The table below lists the defect formation energy and maximum shift of a host atom of 8 point defects in crystals that contain antimony, all of which were calculated with MACE-MPA-0+D3(BJ) in MACE 0.3.16.

```
crystal	crystal structure	defect	defect formation energy (eV)	max. shift of a host atom (Å)
Al5InSb6	C222	Al interstitial, cell of 25 atoms	1.478	2.553
In5SbP4	I-4	Sb interstitial, cell of 31 atoms	2.753	1.454
Li2Sb2Se3S	Cm	N interstitial, cell of 33 atoms	1.673	0.756
TaSbO5	Amm2	Ta vacancy, cell of 27 atoms	16.971	0.438
BiSb5Te9	Cm	Te vacancy (site 4 of 9), cell of 29 atoms	1.452	0.170
In2SbP	P-4m2	In-on-Sb antisite, cell of 32 atoms	0.968	0.161
Sb2Te2Se	R-3m	Sb vacancy, cell of 34 atoms	1.090	0.133
BiSb3Te6	Pm	Sb-on-Te antisite (site 4 of 6), cell of 30 atoms	0.511	0.128
```

The defect formation energy and the maximum shift of a host atom broadly rise together: crystals whose defect formation energy is higher usually also have a larger maximum shift of a host atom. An exception to the trend appears when the Ta vacancy in TaSbO5 is compared with the Al interstitial in Al5InSb6. The defect formation energy of the Ta vacancy in TaSbO5, 16.971 eV, is higher than that of the Al interstitial in Al5InSb6, 1.478 eV, and still its maximum shift of a host atom is smaller, 0.438 Å against 2.553 Å. The defect formation energy of the Ta vacancy in TaSbO5, 16.971 eV, is the highest in the set, whereas that of the Sb-on-Te antisite in BiSb3Te6, 0.511 eV, is the lowest. For the Al interstitial in Al5InSb6 the defect formation energy is 1.478 eV and for the Te vacancy in BiSb5Te9 it is 1.452 eV, so the two hardly differ, yet the maximum shift of a host atom amounts to 2.553 Å in the first case and 0.170 Å in the second. All defects considered are neutral, with energies given for atoms exchanged with the pure elements.